For this exercise we calculated the density of states near the Fermi level and work function of 15 films that contain silicon with r2SCAN+SOC, using the unnamed plane-wave code, and collected the results in the table. Each crystal structure was first relaxed with PBE, and the calculations started from these geometries.

| crystal | crystal structure | film | DOS within 0.2 eV of the Fermi level (states/eV per atom) | work function (eV) |
|---|---|---|---|---|
| Si4Ge2SnC3(11-20) | R3m | 7.0 Å | 0.176 | 4.67 |
| Si6Ge2SnC3(010) | Cm | 10.8 Å | 0.200 | 4.89 |
| SiGe2Pb(11-20) | R3m | 12.7 Å | 0.251 | 4.65 |
| Nb3WSi8(010) | Immm | 12.2 Å | 0.375 | 4.33 |
| ZrWSi2(010) | Pmc2_1 | 5.0 Å | 0.412 | 4.06 |
| Pt2W10Si15Ge3(010) | – | 12 Å, Pt at the surface | 0.445 | 4.79 |
| HfTiSi2Ge2(110) | F222 | 8.7 Å | 0.467 | 4.02 |
| W2Si3Ge(010) | – | 12 Å, Ge at the surface | 0.495 | 4.33 |
| ZnSiSb2(11-20) | R3m | 6.4 Å | 0.525 | 5.05 |
| CoNiSi3Ge(11-20) | R3m | 5.8 Å | 0.583 | 4.90 |
| TaWSi2Ge2(100) | – | 8 Å, Ge at the surface | 0.598 | 4.43 |
| WMoSi2Ge2(010) | Amm2 | 4.6 Å | 0.599 | 4.50 |
| IrSi(100) | Pnma | 11.1 Å | 0.616 | 5.07 |
| VWMoSi6(100) | Fmm2 | 4.5 Å | 0.637 | 4.54 |
| Al3Ru5Si2(110) | – | 11 Å, Si at the surface | 0.700 | 4.76 |

Sorting the crystals by work function does not bring any order into the density of states near the Fermi level. No crystal in the table exceeds IrSi(100) in work function (5.07 eV), and none falls below HfTiSi2Ge2(110) (4.02 eV).